### A table of crystals that contain platinum with their mean nearest-neighbour distance and formation energy

Using MACE with MACE-MPA-0, the mean nearest-neighbour distance and formation energy were calculated for each of 9 crystals that contain platinum, and the table records the results.

| crystal | mean nearest-neighbour distance (Å) | formation energy (eV/atom) |
|---|---|---|
| PtSi (Pmmn) | 2.42 | -0.61 |
| Cu2AgPt (P4mm) | 2.61 | -0.02 |
| PdPtSi2 (P2_1/m) | 2.44 | -0.63 |
| Fe2Co3Pt (Cmmm) | 2.47 | -0.02 |
| Ta3Pt3SiGe2 (P-6) | 2.50 | -0.45 |
| NiPt5SiGe2 (Pm) | 2.43 | -0.45 |
| VCrPt4 (C2/m) | 2.70 | -0.38 |
| La2Zn3Pt3 (Amm2) | 2.73 | -0.70 |
| Fe2PtSi (F-43m) | 2.56 | -0.25 |

The mean nearest-neighbour distance did not follow the formation energy in any clear way here.